Computed density, elastic constant C13, Young's modulus and Poisson's ratio for crystals of space group P3m1 that contain molybdenum

The density, elastic constant C13, Young's modulus and Poisson's ratio reported here for 17 crystals of space group P3m1 that contain molybdenum are calculated values. They were obtained with UPET 0.3.1, using PET-OMat-S.

```
crystal,density (g/cm³),C13 (GPa),Young's modulus (GPa),Poisson's ratio
TiCo8Mo3,9.257,113.8,252,0.277
Al4Ni2Ru2Mo,6.110,116.0,48,0.440
VMoAs2,7.785,132.7,238,0.242
Cr4MoAs4C,7.725,140.9,243,0.254
NbCrMo2C2,8.090,152.3,292,0.293
WMoSiC,10.524,176.6,355,0.271
Cr2WMoN4,9.821,150.6,462,0.231
Ti4MoAs4C,6.414,116.0,156,0.307
Ta2CrMoP4,8.946,145.7,297,0.246
ZrCr2MoN4,7.242,186.9,374,0.231
Al4Ir2Ru2Mo,8.527,131.3,80,0.416
ZrNb3Mo2C3,7.836,128.7,213,0.324
CrW2MoN4,12.082,160.9,450,0.254
VMoC,7.473,145.0,298,0.288
Hf2NbMoN4,10.978,204.8,359,0.275
W3Mo5N8,11.664,207.3,520,0.260
TiMoN,7.103,147.7,268,0.300
```

The elastic constants C13 and Young's moduli in the table are broadly correlated: crystals with a higher elastic constant C13 mostly show a higher Young's modulus. This trend is not followed by Al4Ir2Ru2Mo and TiCo8Mo3. For Al4Ir2Ru2Mo, the elastic constant C13 is 131.3 GPa and the Young's modulus is 80 GPa, while for TiCo8Mo3 they are 113.8 GPa and 252 GPa. Thus the elastic constant C13 of Al4Ir2Ru2Mo is higher, but its Young's modulus is lower. For Cr2WMoN4 and TiMoN, nearly identical elastic constants C13 (150.6 GPa vs 147.7 GPa) are accompanied by distinctly different Young's moduli (462 GPa vs 268 GPa).